# Calculated degree of spin polarisation near the Fermi level and density of states near the Fermi level of crystals that contain cobalt

Listed here are 10 crystals that contain cobalt with their degree of spin polarisation near the Fermi level and density of states near the Fermi level, calculated with vdW-DF-cx in VASP 6.6.1. Before these calculations, the structures were relaxed with PBEsol.

| crystal | degree of spin polarisation (%) | DOS within 0.2 eV of the Fermi level (states/eV per atom) |
|---|---|---|
| CoNi3 (Cmmm) | 77 | 1.4 |
| Fe3Co3Pt2 (Pmmm) | 44 | 1.1 |
| CoCu (Cmmm) | 67 | 1.0 |
| AlCo (R-3m) | 23 | 0.9 |
| FeCo (CsCl type) | 62 | 0.9 |
| Sc2V2CoCu (P4/mmm) | 1 | 0.8 |
| CoCu5Pt (Cm) | 53 | 0.7 |
| MnCoGe2 (C2/m) | 35 | 0.7 |
| CoRuSi2 (P2_1) | 12 | 0.6 |
| V2CoPtSi4 (Pm) | 6 | 0.5 |

Where the degree of spin polarisation near the Fermi level is higher, the density of states near the Fermi level is usually higher too. An exception is CoCu5Pt. Its degree of spin polarisation near the Fermi level is higher than that of AlCo (53 % against 23 %), but its density of states near the Fermi level is lower: 0.7 states/eV per atom against 0.9 states/eV per atom.

FeCo and Fe3Co3Pt2 are also an exception. FeCo has the higher degree of spin polarisation near the Fermi level (62 % against 44 %), yet its density of states near the Fermi level is lower (0.9 states/eV per atom against 1.1 states/eV per atom). CoNi3 has the highest density of states near the Fermi level, at 1.4 states/eV per atom, and V2CoPtSi4 the lowest, at 0.5 states/eV per atom.